Maximum zone-centre phonon frequency without LO shift, Debye temperature, mean nearest-neighbour distance and longitudinal speed of sound across crystals of space group R3

We collect here the maximum zone-centre phonon frequency without LO shift, Debye temperature, mean nearest-neighbour distance and longitudinal speed of sound of 14 crystals of space group R3. MACE-MPA-0 calculations in MACE 0.3.16 provide every value.

| crystal | max. phonon at Γ, no LO shift (cm⁻¹) | elastic Debye temperature (K) | mean nearest-neighbour distance (Å) | longitudinal speed of sound (km/s) |
|---|---|---|---|---|
| Hf3Si3N8 | 783 | 466 | 1.800 | 5.88 |
| Mn2NiSnO6 | 576 | 522 | 1.997 | 6.83 |
| Al2GeSnO6 | 708 | 539 | 1.956 | 6.71 |
| HfCd2SnO6 | 638 | 330 | 2.106 | 4.97 |
| Zr3Sn3N8 | 613 | 278 | 2.083 | 4.81 |
| Ni3IrSi4 | 347 | 398 | 2.373 | 5.74 |
| Ni4Si3Ge | 351 | 416 | 2.373 | 5.96 |
| Na3TaH6O7 | 3177 | 365 | 1.478 | 4.24 |
| ScFeBi2O6 | 601 | 333 | 2.095 | 4.68 |
| Ni2CuTeO6 | 621 | 359 | 1.992 | 5.86 |
| ScAl2GaO6 | 684 | 727 | 1.914 | 8.60 |
| Si5Ge2PbC4 | 572 | 372 | 2.034 | 5.42 |
| Al2GaInO6 | 670 | 638 | 1.922 | 7.63 |
| HfTiCd2O6 | 680 | 342 | 2.043 | 4.89 |

The longitudinal speed of sound and the Debye temperature mostly rise together in this table. One exception involves HfCd2SnO6 and Na3TaH6O7. Although HfCd2SnO6 has the higher longitudinal speed of sound, with 4.97 km/s against 4.24 km/s, its Debye temperature of 330 K is lower than that of Na3TaH6O7, 365 K. Of the crystals in the table, 3 contain aluminium. Their mean longitudinal speed of sound is 7.65 km/s, against 5.39 km/s for the remainder. At the top of the range in longitudinal speed of sound stands ScAl2GaO6 with 8.60 km/s. At the bottom stands Na3TaH6O7 with 4.24 km/s.